### Elastic constant C11 and band gap of crystals that contain cadmium

The table lists the elastic constant C11 and band gap of 15 crystals that contain cadmium, calculated with HSE06 in VASP.

```
crystal       structure  C11 (GPa)  band gap (eV)
AlCd2AgTe4        I-42m      55.79          1.760
Cd2TeS            I-42d      61.36          1.618
MgCdTe2           P-4m2      61.50          2.302
Cd2SeS            I-42d      68.17          1.766
CdS         zinc blende      72.34          2.132
CdSe           wurtzite      73.52          1.566
MgCdSe2           P-4m2      78.23          2.453
CdSiSb2           I-42d      78.91          0.938
AlCd2AgS4         I-42m      80.13          2.504
ScCdPS              R3m      83.95          2.830
CdS            wurtzite      86.33          2.197
In2CdSiAs4        I-42m      91.22          0.990
MgCdS2            P-4m2      93.24          3.162
InCdPS              R3m     108.48          1.604
CdSiP2            I-42d     129.19          2.036
```

The elastic constant C11 ranges from 55.79 GPa for AlCd2AgTe4 to 129.19 GPa for CdSiP2. Knowing the band gap of a crystal in this table tells us little about its elastic constant C11. The elastic constant C11 drops steadily as we replace one element by the next one down its group: MgCdS2 93.24 GPa, MgCdSe2 78.23 GPa, MgCdTe2 61.50 GPa. The results do not tell us whether each of these crystals can be made. Some are known only on paper.